Listed below are 8 crystals that contain germanium together with their effective electron mass, minimum direct gap and effective hole mass. These quantities were computed with WC, and the calculations were run in SIESTA 5.4.2. Prior to these calculations, the structures were relaxed with r2SCAN.

\begin{tabular}{lrrrr}
\hline
crystal & structure & electron mass (mₑ) & minimum direct gap (eV) & hole mass (mₑ) \\
\hline
HfSi4GeN8 & Pm & 0.8 & 2.88 & 1.2 \\
Si4GeSnN8 & Pm & 0.5 & 2.99 & 1.3 \\
SiGeSn2O8 & Cmmm & 0.2 & 1.31 & 1.4 \\
Si5GeN8 & Cc & 0.7 & 4.34 & 1.4 \\
Sr2Ge & Pnma & 0.1 & 0.39 & 0.2 \\
Li8GeSnO8 & Amm2 & 0.6 & 3.28 & 1.6 \\
Ge3Sn9O16 & C222 & 0.3 & 1.42 & 1.2 \\
NbRhGe & half-Heusler & 0.2 & 1.00 & 0.4 \\
\hline
\end{tabular}

The values of the minimum direct gap span the interval between 0.39 eV, found for Sr2Ge, and 4.34 eV, found for Si5GeN8. In general, the minimum direct gap tends to be larger where the effective electron mass is larger.

One deviation concerns HfSi4GeN8 and Li8GeSnO8. The effective electron mass is larger for HfSi4GeN8, at 0.8 mₑ against 0.6 mₑ, but the minimum direct gap of HfSi4GeN8, 2.88 eV, is smaller than that of Li8GeSnO8, 3.28 eV. The 3 crystals that contain nitrogen have a mean minimum direct gap of 3.40 eV, while the remaining crystals have a mean of 1.48 eV.